**Crystals that contain tin: mean nearest-neighbour distance, formation energy and density**

Table 1 lists the mean nearest-neighbour distance, formation energy and density of 13 crystals that contain tin, calculated at the SevenNet-l3i5 level with SevenNet. The mean atomic mass is not a calculated quantity but follows directly from the chemical formula. Not all of these crystals are necessarily accessible, since calculations of this kind do not address whether they can be made, and some exist only on paper.

<table>
<tr><th>crystal</th><th>structure</th><th>mean nearest-neighbour distance (Å)</th><th>mean atomic mass (u)</th><th>formation energy (eV/atom)</th><th>density (g/cm³)</th></tr>
<tr><td>SnSiO4</td><td>I-4</td><td>1.6919</td><td>35.1</td><td>-2.038</td><td>3.09</td></tr>
<tr><td>Ca9Ge2SnO3</td><td>P-3m1</td><td>2.5807</td><td>44.8</td><td>-1.587</td><td>3.42</td></tr>
<tr><td>BaSnF4</td><td>R-3m</td><td>2.5655</td><td>55.3</td><td>-3.072</td><td>4.92</td></tr>
<tr><td>Ge6SnC</td><td>Cm</td><td>2.2917</td><td>70.8</td><td>0.292</td><td>5.42</td></tr>
<tr><td>Sr2TiSnO6</td><td>P4/mcc</td><td>2.1237</td><td>43.8</td><td>-2.670</td><td>5.59</td></tr>
<tr><td>BaAl2SnO6</td><td>I-42m</td><td>2.0383</td><td>40.6</td><td>-2.319</td><td>5.98</td></tr>
<tr><td>HfSiSn2O8</td><td>Pmmm</td><td>1.9783</td><td>47.7</td><td>-2.199</td><td>6.83</td></tr>
<tr><td>HfIn2Cu2SnO8</td><td>Imm2</td><td>2.0591</td><td>55.9</td><td>-1.532</td><td>7.01</td></tr>
<tr><td>Hf3Si2Ge2SnO16</td><td>C2</td><td>1.7954</td><td>46.3</td><td>-2.576</td><td>7.48</td></tr>
<tr><td>NbSnPb2O6</td><td>P4/mmm</td><td>2.2242</td><td>72.2</td><td>-1.641</td><td>8.54</td></tr>
<tr><td>CoSn</td><td>P6/mmm</td><td>2.6191</td><td>88.8</td><td>-0.137</td><td>8.59</td></tr>
<tr><td>CoCu2Pd3Sn6</td><td>P-3m1</td><td>2.6477</td><td>101.5</td><td>-0.265</td><td>8.62</td></tr>
<tr><td>LuPd2Sn</td><td>Heusler</td><td>2.9101</td><td>126.6</td><td>-0.897</td><td>11.08</td></tr>
</table>

Across the table, mean atomic mass and density broadly rise together. One departure from this trend involves Ge6SnC and Hf3Si2Ge2SnO16: although the mean atomic mass of Ge6SnC is higher (70.8 u versus 46.3 u), its density, 5.42 g/cm³, is lower than that of Hf3Si2Ge2SnO16, 7.48 g/cm³. Ge6SnC is less dense than Hf3Si2Ge2SnO16 even though its atoms are heavier on average. The reason is the volume per atom, 21.71 Å³ for Ge6SnC against 10.29 Å³ for Hf3Si2Ge2SnO16, which enters the density as the divisor of the mean atomic mass. Among the crystals listed, the highest density is found for LuPd2Sn, at 11.08 g/cm³, while SnSiO4 has the lowest, at 3.09 g/cm³.